Computed effective hole mass, formation energy, volume per atom and band gap of crystals of space group P1

For 10 crystals of space group P1 I ran PBEsol calculations in GPAW 26.7.0. The table gives the resulting effective hole mass, formation energy, volume per atom and band gap.

```
crystal	hole mass (mₑ)	formation energy (eV/atom)	volume per atom (Å³)	band gap (eV)
GaAg2BTeSe3	0.21	-0.18	22.42	0.76
Ga4Te5Se	0.22	-0.32	29.69	0.68
ZnHgSnSe3S	0.24	-0.40	26.03	0.75
Be2SiGeAs2P2	0.26	-0.26	18.09	0.56
Zn4SiGeSn2N8	0.44	-0.32	12.03	1.22
Li2AlGaTeSe3	0.46	-0.87	24.64	2.13
Mg3ZnCd4O8	0.53	-1.66	13.80	0.71
Al3GaTeSeS2	0.86	-0.56	25.87	1.53
Al3InB2N6	0.92	-0.99	9.36	3.15
Rb4B4Se9S3	1.07	-0.60	25.46	1.58
```

Crystals with a higher formation energy mostly have a smaller effective hole mass. One exception: Rb4B4Se9S3 has a higher formation energy than Mg3ZnCd4O8, -0.60 eV/atom against -1.66 eV/atom, but its effective hole mass is larger, 1.07 mₑ against 0.53 mₑ. Of all entries, GaAg2BTeSe3 has the highest formation energy (-0.18 eV/atom) and Mg3ZnCd4O8 the lowest (-1.66 eV/atom). These results say nothing about whether each crystal can actually be made, and some have never left paper.